Below are formation energy, volume per atom and density for 8 crystals of four elements, as obtained from calculations with r2SCAN in the unnamed code. Mean atomic masses are derived from the formulas, not from the calculations.

| crystal | structure | formation energy (eV/atom) | volume per atom (Å³) | density (g/cm³) | mean atomic mass (u) |
|---|---|---|---|---|---|
| CdCu2SnO4 | P-31m | −1.140 | 13.79 | 6.355 | 52.8 |
| AlInBN3 | P3m1 | −0.483 | 10.53 | 5.114 | 32.4 |
| Al6CoRh3Ru2 | Pmmm | −0.943 | 12.92 | 7.839 | 61.0 |
| Y4Pt4GeSn3 | P-43m | −1.098 | 23.64 | 9.158 | 130.4 |
| Y2ScIn3N6 | Pm | −0.948 | 15.30 | 5.891 | 54.3 |
| Co4Ni4Si5Ge3 | Pm | −0.347 | 12.17 | 7.069 | 51.8 |
| Mg2Zn3TeSe4 | R3m | −0.968 | 25.39 | 4.501 | 68.8 |
| ZnHgTeS | P4/mmm | −0.112 | 22.81 | 7.747 | 106.4 |

Mg2Zn3TeSe4 has the largest volume per atom, at 25.39 Å³. AlInBN3 has the smallest, at 10.53 Å³. Crystals with a larger volume per atom tend to have a higher mean atomic mass as well. The tendency does not hold for CdCu2SnO4 compared with Al6CoRh3Ru2. With volume per atom values of 13.79 Å³ and 12.92 Å³, their mean atomic masses are 52.8 u and 61.0 u, so the mean atomic mass of CdCu2SnO4 is lower.